The work function and mean nearest-neighbour distance below were calculated for 15 films with (001) faces with PBE, using VASP.

| crystal | crystal structure | film | work function (eV) | mean nearest-neighbour distance (Å) |
|---|---|---|---|---|
| WMo2Si6(001) | C222 | 19.9 Å | 4.19 | 2.535 |
| Mo(001) | bcc | 9.5 Å | 3.85 | 2.646 |
| LaSe(001) | rock salt | 15.3 Å | 2.49 | 2.998 |
| Fe(001) | bcc | 14.2 Å | 3.89 | 2.446 |
| NiSbS(001) | P2_13 | 11.9 Å | 4.65 | 2.392 |
| In5As3P2(001) | – | 14 Å, P at the surface | 4.51 | 2.765 |
| V2Cl(001) | C222 | 23.0 Å | 4.54 | 2.394 |
| Zr2TiN3(001) | I4/mmm | 13.5 Å | 2.20 | 2.176 |
| PdSn4(001) | Ccce | 6.5 Å | 4.14 | 2.669 |
| AlAs(001) | rock salt | 15.9 Å | 4.68 | 2.587 |
| CaAg(001) | Cmcm | 4.7 Å | 3.19 | 2.979 |
| Cu2Sb(001) | P4/nmm | 6.1 Å | 4.75 | 2.625 |
| TiSi2(001) | Fddd | 10.7 Å | 3.71 | 2.520 |
| RuSi(001) | P2_13 | 4.7 Å | 4.63 | 2.395 |
| AlNi(001) | Pmmn | 5.1 Å | 3.83 | 2.420 |

Mean nearest-neighbour distance and work function are not clearly related in these data. The largest work function belongs to Cu2Sb(001) (4.75 eV), the smallest to Zr2TiN3(001) (2.20 eV).